### Calculated maximum zone-centre phonon frequency without LO shift, lattice parameter c and volume per atom for a set of crystals of the WC type

For each of 18 crystals of the WC type, we calculated the maximum zone-centre phonon frequency without LO shift, lattice parameter c and volume per atom with r2SCAN, using VASP 6.6.1.

```
crystal,"max. phonon at Γ, no LO shift (cm⁻¹)",c (Å),volume per atom (Å³)
MgZr,233.62,5.53,22.203
ZrHf,120.37,5.10,22.864
ZrGa,242.27,4.67,19.916
CoAg,212.79,4.61,14.384
InAg,149.88,4.61,20.616
RuMo,145.03,4.44,14.583
NiAg,232.91,4.39,13.919
MnFe,252.64,3.90,10.120
HfTe,178.92,3.84,23.349
SnS,109.74,3.77,24.285
ZrSe,235.01,3.63,20.130
HfSe,216.16,3.60,19.232
ZrS,321.97,3.46,17.895
HfS,317.79,3.43,17.020
TiSe,285.15,3.38,17.150
TaN,541.47,2.89,10.816
MoN,502.01,2.84,10.101
TiC,417.62,2.69,10.792
```

There is a general trend for the volume per atom to fall as the maximum zone-centre phonon frequency without LO shift rises, although it does not hold for every crystal. MgZr goes against the trend when set beside RuMo. Its maximum zone-centre phonon frequency without LO shift is higher, 233.62 cm⁻¹ against 145.03 cm⁻¹, while its volume per atom is larger, 22.203 Å³ against 14.583 Å³. Likewise, ZrGa has a higher maximum zone-centre phonon frequency without LO shift than CoAg (242.27 cm⁻¹ and 212.79 cm⁻¹), and yet the volume per atom is larger for ZrGa, with 19.916 Å³ as opposed to 14.384 Å³ for CoAg. If we split the table into crystals that contain zirconium and those that do not, the 5 in the first group have a mean volume per atom of 20.602 Å³ and the rest a mean of 15.874 Å³. Moving down the group in TiSe 17.150 Å³, ZrSe 20.130 Å³, HfSe 19.232 Å³, the volume per atom does not follow a single direction.